For each of 10 sheets that contain tellurium, band gap and mean nearest-neighbour distance are given. These were obtained with PBEsol, run in VASP 6.6.1.

```
crystal	band gap (eV)	mean nearest-neighbour distance (Å)
Ga8Te2Se5S	1.714	2.4473
Al6Te5Se	1.656	2.5751
W4Te5Se3	1.325	2.6036
HfTe2I2	1.048	2.8274
Bi2Sb2TeSe5	0.597	2.8595
Sb2As2Te5Se	0.305	2.8196
Zr2Ti2TeSe7	0.000	2.5868
Cr2PTe2	0.000	2.4578
TiPbTe2Se2	0.000	2.6538
Sc2GeTe2S2	0.000	2.6455
```

No consistent trend links the mean nearest-neighbour distance to the band gap across these crystals. A close match in mean nearest-neighbour distance is found for Ga8Te2Se5S and Cr2PTe2, at 2.4473 Å and 2.4578 Å. In band gap they are clearly apart, at 1.714 eV and 0.000 eV.